Collected here are the volume per atom and density of 9 crystals of space group P6/mmm, as obtained from PBE calculations in VASP.

```
crystal	volume per atom (Å³)	density (g/cm³)
GaPt2F	15.52	12.8
YbB2	11.62	9.3
Na2Ta	21.86	5.7
Zn2H	14.14	5.2
TiB4	8.06	3.8
NiSi2	20.62	3.1
CsMg2Br2	44.01	2.6
Sc2GaP3	28.62	2.4
AlH5	5.42	1.6
```

At one end of the range lies CsMg2Br2, with a volume per atom of 44.01 Å³. At the other lies AlH5, with 5.42 Å³. Within this set, the density and the volume per atom do not follow each other in any clear way. Density follows from two quantities: the mean atomic mass and the volume per atom. Dividing the first, in u, by the second, in Å³, and multiplying by 1.6605 yields g/cm³.